Listed below are 12 crystals that contain boron with their transverse speed of sound and volume per atom, each worked out in SevenNet with SevenNet-l3i5.

\begin{tabular}{lrrr}
\hline
crystal & structure & transverse speed of sound (km/s) & volume per atom (Å³) \\
\hline
InB2N3 & Cmc2\_1 & 3.65 & 8.4 \\
Al2GaB3N6 & P3m1 & 4.12 & 8.5 \\
MnW3B8 & Pm & 3.47 & 9.0 \\
Cr8B3C & P422 & 4.28 & 9.3 \\
Nb2BC & R-3m & 4.66 & 11.9 \\
Na4InBH8Cl2O8 & P-4m2 & 2.59 & 12.2 \\
RbKIn2B2P4H2O18 & P1 & 2.88 & 12.8 \\
W5SiB2 & I4/mcm & 2.55 & 12.9 \\
GaBP2 & P-4m2 & 3.82 & 15.1 \\
Al2B2SbAs3 & Cm & 2.70 & 19.5 \\
GaBSbAs & R3m & 2.28 & 20.8 \\
LiSiBSe4 & I-4 & 2.15 & 22.6 \\
\hline
\end{tabular}

On the whole, crystals with a higher transverse speed of sound have a smaller volume per atom, though not every pair follows this. Not all crystals follow this pattern. The transverse speed of sound is higher for Nb2BC (4.66 km/s) than for InB2N3 (3.65 km/s), whereas the volume per atom of Nb2BC (11.9 Å³) is larger than that of InB2N3 (8.4 Å³).